For 10 point defects in crystals that contain nickel, the table gives the maximum atomic spin moment and density of states near the Fermi level. The values come from calculations with r2SCAN, carried out in the unnamed plane-wave code. Before these calculations, the structures were relaxed with PBE.

```
crystal   crystal structure                                      defect  max. spin moment of an atom (μB)  DOS within 0.4 eV of the Fermi level (states/eV per atom)
CoNiPt                 P3m1                  Cu-doped, cell of 27 atoms                               2.1                                                        1.0
NiPt                 P4/mmm            H interstitial, cell of 33 atoms                               1.0                                                        1.0
MnCoNi6              P4/mmm         Ni-on-Mn antisite, cell of 32 atoms                               3.6                                                        0.9
MnFeNi                 I4mm         Ni-on-Mn antisite, cell of 54 atoms                               3.3                                                        0.7
Fe3CoNi8               Cmmm  Ni vacancy (site 2 of 3), cell of 23 atoms                               3.2                                                        0.6
Fe4Co3Ni              Im-3m                Ni vacancy, cell of 31 atoms                               3.1                                                        0.5
MnNiP                 P-62m                Mn vacancy, cell of 26 atoms                               3.3                                                        0.5
Al4Co3Ni              Im-3m                  Mn-doped, cell of 32 atoms                               3.0                                                        0.4
Zn2NiPd                Pmmm                  Fe-doped, cell of 32 atoms                               2.7                                                        0.4
Al2CoNi             Heusler                  Ag-doped, cell of 32 atoms                               1.2                                                        0.3
```

The density of states near the Fermi level and the maximum atomic spin moment show no clear relation in this table.